The table lists the elastic constant C11 and Debye temperature of 6 crystals of the CsCl type, calculated with MEAM in LAMMPS 22 Jul 2025.

```
crystal	C11 (GPa)	elastic Debye temperature (K)
MnCo	181	297
AlNi	202	507
TiNi	187	410
AlCo	267	618
YMg	65	279
FeCo	254	469
```

Of the crystals listed, AlCo has the highest elastic constant C11, at 267 GPa, and YMg the lowest, at 65 GPa. A higher elastic constant C11 mostly goes with a higher Debye temperature. The tendency does not hold for FeCo compared with AlNi. With elastic constant C11 values of 254 GPa and 202 GPa, their Debye temperatures are 469 K and 507 K, so the Debye temperature of FeCo is lower.